Here we have 19 films with (100) faces. Their electron affinity, minimum direct gap and mean nearest-neighbour distance were computed with PBEsol, using the unnamed code.

```
crystal            crystal structure    film  electron affinity (eV)  minimum direct gap (eV)  mean nearest-neighbour distance (Å)
TiCdCu2S4(100)                 I-42m  13.6 Å                     5.7                      0.8                                 2.26
TiO2(100)                     P2_1/c  14.1 Å                     5.3                      2.3                                 1.88
ZnGeO3(100)                     Pnma   7.6 Å                     5.3                      1.5                                 1.86
Ag2HgGeSe4(100)                I-42m  11.8 Å                     5.1                      0.9                                 2.44
AlCu2BS4(100)                    I-4  10.1 Å                     5.0                      0.8                                 2.03
Ga2O3(100)                      Pbcn   3.7 Å                     4.8                      2.0                                 1.90
Cd3Hg2SeS4(100)                I-4m2   8.3 Å                     4.6                      1.0                                 2.48
ZrTiO4(100)                    I-4m2   9.7 Å                     4.0                      2.7                                 1.93
Ga2InAs3(100)                   Imm2   8.2 Å                     4.0                      1.1                                 2.47
SiC(100)                        C2/m  14.9 Å                     3.8                      0.7                                 1.72
Al2InAs2P(100)                 I-4m2   4.1 Å                     3.8                      1.6                                 2.39
Zn5TeSe2S2(100)                 Imm2   6.0 Å                     3.8                      1.5                                 2.36
SrS3(100)                       Aea2   6.7 Å                     3.7                      1.0                                 2.29
MgZn4S5(100)                    Imm2   7.6 Å                     3.5                      2.6                                 2.28
Mg2SbN3(100)                  Cmc2_1  15.4 Å                     3.5                      1.5                                 2.00
MgGeN2(100)                   Pna2_1   5.5 Å                     3.4                      1.6                                 1.83
Sr2ZnCu2S2O2(100)             I4/mmm   7.9 Å                     3.4                      0.8                                 2.22
Lu4S5O(100)                       C2  19.6 Å                     3.2                      2.4                                 2.40
SrCaTi2O6(100)                 I-42m   5.4 Å                     2.4                      3.3                                 1.94
```

In this table, the minimum direct gap and the mean nearest-neighbour distance show no clear relation to each other. The mean nearest-neighbour distance runs from 1.72 Å for SiC(100) up to 2.48 Å for Cd3Hg2SeS4(100).